For 7 point defects in crystals that contain lithium, the gap between filled and empty levels and maximum atomic spin moment given below were obtained from r2SCAN calculations carried out in the unnamed plane-wave code. The crystal structures used here had previously been relaxed with PBE.

```
crystal,crystal structure,defect,gap between filled and empty levels (eV),max. spin moment of an atom (μB)
Na4Li2MnCl8,I4/mmm,"Li-on-Na antisite, cell of 30 atoms",3.74,4.47
Li2TiCoO4,C2/m,25% Ni,0.60,2.36
Li2TaNbO6,R3,"Nb vacancy, cell of 39 atoms",0.00,0.91
Li2PNO6,R32,12.5% Pt,0.00,0.82
Li4SiO4,P-1,"N-doped, cell of 36 atoms",1.22,0.52
NaLiNbSbO6,R3,"Mo-doped, cell of 40 atoms",0.37,0.40
LiF,rock salt,"F vacancy, cell of 53 atoms",1.73,0.02
```

The gap between filled and empty levels shows no systematic dependence on the maximum atomic spin moment for these crystals.